The table lists surface energy, mean nearest-neighbour distance and work function for 10 films with (110) faces, calculated with PBEsol in GPAW 26.7.0.

```
crystal,crystal structure,film,surface energy (J/m²),mean nearest-neighbour distance (Å),work function (eV)
TeSe(110),P4/mmm,14.3 Å,0.2,2.819,4.7
GaBi(110),zinc blende,13.4 Å,0.4,2.730,4.1
SnSe(110),rock salt,14.7 Å,0.4,2.861,4.1
InAu(110),P4/mmm,15.6 Å,0.5,2.922,4.4
Li2AgGe(110),Heusler,6.6 Å,0.8,2.602,3.9
MgCuSn(110),half-Heusler,10.9 Å,1.0,2.631,4.3
Al2Pt(110),antifluorite,8.3 Å,1.5,2.504,4.5
TiMoSi2(110),P2_1/m,9.2 Å,2.2,2.452,3.8
AlCo(110),CsCl type,8.0 Å,2.4,2.419,5.0
WMoSi4(110),C2/m,5.9 Å,2.5,2.523,5.0
```

Of all entries, InAu(110) has the largest mean nearest-neighbour distance at 2.922 Å, while AlCo(110) has the smallest at 2.419 Å. The surface energy tends to fall as the mean nearest-neighbour distance rises, with some exceptions. Not every pair follows this. For InAu(110) the mean nearest-neighbour distance is 2.922 Å, for TeSe(110) it is 2.819 Å, yet the surface energy of InAu(110), at 0.5 J/m², is higher than the 0.2 J/m² of TeSe(110). A similar mean nearest-neighbour distance does not ensure a similar surface energy: Al2Pt(110) and WMoSi4(110) have 2.504 Å and 2.523 Å, yet 1.5 J/m² and 2.5 J/m².